The table lists the density of states near the Fermi level and density of 7 crystals that contain tin. All values were calculated with PBE in VASP 6.6.1.

| crystal | structure | DOS within 0.2 eV of the Fermi level (states/eV per atom) | density (g/cm³) |
|---|---|---|---|
| ZnCoNiSn | P4mm | 0.5 | 9.018 |
| NiPdSn2 | P2_1/m | 0.4 | 8.950 |
| GeSnPb6 | P-42m | 0.3 | 7.393 |
| Cd2SnTe3 | I4/mmm | 0.3 | 6.711 |
| ZnSnSbP | Pmm2 | 0.1 | 5.048 |
| MgSn3S4 | R-3m | 0.0 | 4.520 |
| Na2AgSn | P6_3/mmc | 0.6 | 4.237 |

Knowing the density of a crystal in this table says little about its density of states near the Fermi level. ZnCoNiSn has the highest density in the table, at 9.018 g/cm³. Na2AgSn has the lowest density, at 4.237 g/cm³.